A table of defect formation energy, maximum shift of a host atom and outward shift of the neighbours for point defects in crystals that contain silicon

This table lists the defect formation energy, maximum shift of a host atom and outward shift of the neighbours of 13 point defects in crystals that contain silicon. All values were calculated with PET-OMat-S in UPET 0.3.1.

```json
[
  {"crystal": "Si5Ge4Sn3C4", "crystal structure": "P3m1", "defect": "C vacancy (site 1 of 4), cell of 47 atoms", "defect formation energy (eV)": -0.05, "max. shift of a host atom (Å)": 0.1, "mean outward shift of neighbours (Å)": -0.1},
  {"crystal": "SiGe", "crystal structure": "P3m1", "defect": "Ge-on-Si antisite (site 2 of 4), cell of 32 atoms", "defect formation energy (eV)": 0.05, "max. shift of a host atom (Å)": 0.0, "mean outward shift of neighbours (Å)": 0.0},
  {"crystal": "SrAuSi3", "crystal structure": "I4mm", "defect": "Si vacancy (4-fold site), +0.75% biaxial strain in the (001) plane, cell of 24 atoms", "defect formation energy (eV)": 0.25, "max. shift of a host atom (Å)": 0.1, "mean outward shift of neighbours (Å)": 0.1},
  {"crystal": "Si11Ge2Sn3", "crystal structure": "R3m", "defect": "Sn-on-Ge antisite (next to 1 Si and 3 Sn), cell of 48 atoms", "defect formation energy (eV)": 0.64, "max. shift of a host atom (Å)": 0.2, "mean outward shift of neighbours (Å)": 0.1},
  {"crystal": "Si3GeSn2N8", "crystal structure": "Pm", "defect": "N vacancy (site 6 of 8), cell of 27 atoms", "defect formation energy (eV)": 0.95, "max. shift of a host atom (Å)": 0.2, "mean outward shift of neighbours (Å)": -0.1},
  {"crystal": "GdPdRuSi2", "crystal structure": "I-4m2", "defect": "Pd-on-Si antisite, cell of 25 atoms", "defect formation energy (eV)": 1.19, "max. shift of a host atom (Å)": 0.2, "mean outward shift of neighbours (Å)": 0.1},
  {"crystal": "Ni4Si3Ge", "crystal structure": "Pm", "defect": "Si vacancy (next to 6 Ni and 2 Si), cell of 31 atoms", "defect formation energy (eV)": 1.69, "max. shift of a host atom (Å)": 0.1, "mean outward shift of neighbours (Å)": 0.0},
  {"crystal": "TiTaSiGe", "crystal structure": "Pmm2", "defect": "Si vacancy (8-fold site), cell of 31 atoms", "defect formation energy (eV)": 2.12, "max. shift of a host atom (Å)": 0.3, "mean outward shift of neighbours (Å)": -0.1},
  {"crystal": "SiGe2", "crystal structure": "P3m1", "defect": "Ge vacancy (site 7 of 8), cell of 47 atoms", "defect formation energy (eV)": 2.55, "max. shift of a host atom (Å)": 0.2, "mean outward shift of neighbours (Å)": -0.2},
  {"crystal": "Si5GeN8", "crystal structure": "F-43m", "defect": "Ge-on-Si antisite (6-fold site), cell of 28 atoms", "defect formation energy (eV)": 2.86, "max. shift of a host atom (Å)": 0.1, "mean outward shift of neighbours (Å)": 0.1},
  {"crystal": "BeSiAs2", "crystal structure": "I-42d", "defect": "As vacancy, cell of 31 atoms", "defect formation energy (eV)": 3.04, "max. shift of a host atom (Å)": 0.4, "mean outward shift of neighbours (Å)": 0.0},
  {"crystal": "Si13Ge3", "crystal structure": "R3m", "defect": "Ge vacancy (site 3 of 3), cell of 31 atoms", "defect formation energy (eV)": 3.17, "max. shift of a host atom (Å)": 0.5, "mean outward shift of neighbours (Å)": -0.2},
  {"crystal": "Si4SnC5", "crystal structure": "R3m", "defect": "Si vacancy (site 1 of 4), cell of 39 atoms", "defect formation energy (eV)": 6.92, "max. shift of a host atom (Å)": 0.3, "mean outward shift of neighbours (Å)": 0.2}
]
```

A rough rule holds in this set. A larger maximum shift of a host atom tends to come with a higher defect formation energy. Treat it as a tendency only. Not every pair follows the trend. For the Sn-on-Ge antisite in Si11Ge2Sn3 the maximum shift of a host atom is 0.2 Å and the defect formation energy is 0.64 eV. For the Ge-on-Si antisite in Si5GeN8 they are 0.1 Å and 2.86 eV. So the Sn-on-Ge antisite in Si11Ge2Sn3 has the larger maximum shift of a host atom, but its defect formation energy is lower. In this set, the Si vacancy in Si4SnC5 has the highest defect formation energy: 6.92 eV. The C vacancy in Si5Ge4Sn3C4 lies at the other end, with −0.05 eV.

The defects are neutral. Their energies are for atoms exchanged with the pure elements.